## Table of minimum direct gap, lattice parameter a and density for crystals of space group R3m

This entry covers 9 crystals of space group R3m. Their minimum direct gap, lattice parameter a and density come from SG4 calculations run in VASP.

| crystal | minimum direct gap (eV) | a (Å) | density (g/cm³) |
|---|---|---|---|
| Ga3AlN4 | 2.1 | 3.15 | 5.470 |
| AlGa3P4 | 1.8 | 3.84 | 3.727 |
| B2SbAs | 1.4 | 3.53 | 5.794 |
| AlInAsP | 1.2 | 4.08 | 4.294 |
| AlGaAsP | 1.2 | 3.92 | 3.940 |
| MgCd4Te5 | 0.9 | 4.59 | 5.425 |
| Ga3AlAs4 | 0.7 | 4.00 | 4.913 |
| Al2SbAs | 0.4 | 4.18 | 4.029 |
| AlTlAsP | 0.2 | 4.13 | 5.669 |

- The minimum direct gap ranges from 0.2 eV for AlTlAsP up to 2.1 eV for Ga3AlN4.
- A larger minimum direct gap tends to come with a smaller lattice parameter a in this table.
- It does not hold for MgCd4Te5 and AlTlAsP. Here the crystal with the larger minimum direct gap, MgCd4Te5 (0.9 eV against 0.2 eV), is also the one whose lattice parameter a is larger (4.59 Å against 4.13 Å).
- The 6 crystals that contain arsenic have a mean minimum direct gap of 0.8 eV, the others one of 1.6 eV.